Point defects in crystals that contain zinc: calculated maximum atomic spin moment and maximum gap near the Fermi level

Calculated values of the maximum atomic spin moment and maximum gap near the Fermi level are reported here for 7 point defects in crystals that contain zinc. All calculations were carried out in VASP 6.6.1 at the r2SCAN level.

```
crystal,crystal structure,defect,max. spin moment of an atom (μB),max. gap near the Fermi level (eV)
ZnN6,C2,"Zn vacancy, cell of 27 atoms",0.241,3.5
Mg2Zn3S5,R3m,"Zn vacancy (site 2 of 3), cell of 29 atoms",0.325,2.5
Zn3Al2Se6,R3,"Bi-doped, cell of 44 atoms",0.262,1.6
Mg2ZnHgO4,Amm2,"Mg vacancy, cell of 31 atoms",0.318,1.0
MgZnO2,Cm,"Cu-doped, cell of 32 atoms",0.670,0.9
ZnSnP2,I-42d,"Nb-doped, cell of 32 atoms",0.629,0.3
MnZn4Se5,R3m,"Al-doped, cell of 30 atoms",4.259,0.3
```

A tendency is seen for the maximum gap near the Fermi level to fall as the maximum atomic spin moment rises: a larger maximum atomic spin moment mostly goes with a smaller maximum gap near the Fermi level. An exception is found in the Zn vacancy in Mg2Zn3S5 and Bi-doped Zn3Al2Se6: the maximum atomic spin moment of the Zn vacancy in Mg2Zn3S5 is larger (0.325 μB against 0.262 μB), yet its maximum gap near the Fermi level is larger (2.5 eV against 1.6 eV). The smallest maximum atomic spin moment was calculated for the Zn vacancy in ZnN6 and the largest for Al-doped MnZn4Se5, with values of 0.241 μB and 4.259 μB respectively.